Crystals of space group Pm: lattice parameter b, formation energy and effective hole mass

The table below holds calculated values of lattice parameter b, formation energy and effective hole mass for 11 crystals of space group Pm. All of them come from PBE+D3(BJ) runs in VASP.

```
crystal      b (Å)  formation energy (eV/atom)  hole mass (mₑ)
Al4Ga2Sb3P3  4.094                      −0.215           0.199
Bi2SeS2      4.057                      −0.436           0.288
Bi4S4BrCl3   4.005                      −0.772           0.735
Nb2SbAsO8    3.936                      −2.014           1.829
ZnSn5O6      3.903                      −1.300           0.873
PtSnSeS3     3.683                      −0.479           0.396
W3MoSe6S2    3.247                      −0.677           0.825
W3MoTe2S6    3.239                      −0.721           0.842
W2Mo2Se5S3   3.231                      −0.753           0.859
W4Se3S5      3.201                      −0.796           0.708
WMoSeS3      3.183                      −0.886           0.735
```

- Nb2SbAsO8 has the largest effective hole mass in the table, 1.829 mₑ, and Al4Ga2Sb3P3 the smallest, 0.199 mₑ.
- In most pairs of crystals, the one with the higher formation energy has the smaller effective hole mass.
- W3MoSe6S2 and W4Se3S5 go against this tendency: W3MoSe6S2 has the higher formation energy (−0.677 eV/atom against −0.796 eV/atom), yet its effective hole mass is larger (0.825 mₑ against 0.708 mₑ).